For 15 crystals that contain silicon we list here the volume per atom and elastic constant C12, which were obtained from calculations with Tersoff, carried out in LAMMPS.

```
crystal    structure  volume per atom (Å³)  C12 (GPa)
SiGe          P6_3mc                 21.27       53.8
SiGe9          I-4m2                 22.35       25.9
SiGe              R3                 21.27       52.8
Si9Ge5           R3m                 20.91       53.7
Si3Ge7           R3m                 21.80       44.4
Si9Ge            R3m                 20.27       60.7
Si9Ge            I-4                 20.27       59.7
SiGe        wurtzite                 21.27       52.5
Si9C             R3m                 18.01      110.7
SiGe9            R3m                 22.35       40.0
SiGe     zinc blende                 21.27       58.2
SiC            I-4m2                 10.68       66.5
Si7Ge5          P3m1                 21.06       55.6
Si5Ge9           R3m                 21.65       45.7
Si13Ge           R3m                 20.21       61.5
```

Of the crystals listed, Si9C has the highest elastic constant C12, 110.7 GPa, and SiGe9 (I-4m2) the lowest, at 25.9 GPa. The elastic constant C12 and the volume per atom tend to run in opposite directions: where the elastic constant C12 is higher, the volume per atom is mostly smaller. A departure from this tendency is seen for SiGe (zinc blende) and Si9Ge5. Of the two, SiGe (zinc blende) has the higher elastic constant C12, 58.2 GPa compared with 53.7 GPa, whereas its volume per atom, 21.27 Å³, is larger than the 20.91 Å³ of Si9Ge5.